### Computed surface energy and mean nearest-neighbour distance for films that contain antimony

We computed the surface energy and mean nearest-neighbour distance of 9 films that contain antimony at the PET-MAD-S 1.6 level in UPET, and the table gathers the values.

```
crystal,crystal structure,film,surface energy (J/m²),mean nearest-neighbour distance (Å)
AuSb2(001),Pa-3,13.6 Å,0.41,2.755
PtSbAs(001),P2_13,12.4 Å,1.02,2.533
BSb(110),zinc blende,3.7 Å,1.12,2.175
PtSb(11-20),NiAs type,6.3 Å,0.82,2.672
PtSb2(11-20),P-3m1,9.8 Å,0.88,2.637
K3Sb(110),Fm-3m,11.9 Å,0.27,3.534
GaAlSb2(010),Cm,6.6 Å,0.63,2.644
VGe2Sb(11-20),R3m,5.4 Å,0.68,2.517
PdSb2(001),Pa-3,12.9 Å,0.67,2.646
```

Broadly, where the mean nearest-neighbour distance is larger, the surface energy is lower. One exception is given by PtSb(11-20) and GaAlSb2(010): the mean nearest-neighbour distance is larger for PtSb(11-20) (2.672 Å) than for GaAlSb2(010) (2.644 Å), while the surface energy is higher for PtSb(11-20) (0.82 J/m²) than for GaAlSb2(010) (0.63 J/m²). Looking at the mean nearest-neighbour distance, the largest value belongs to K3Sb(110) (3.534 Å) and the smallest to BSb(110) (2.175 Å).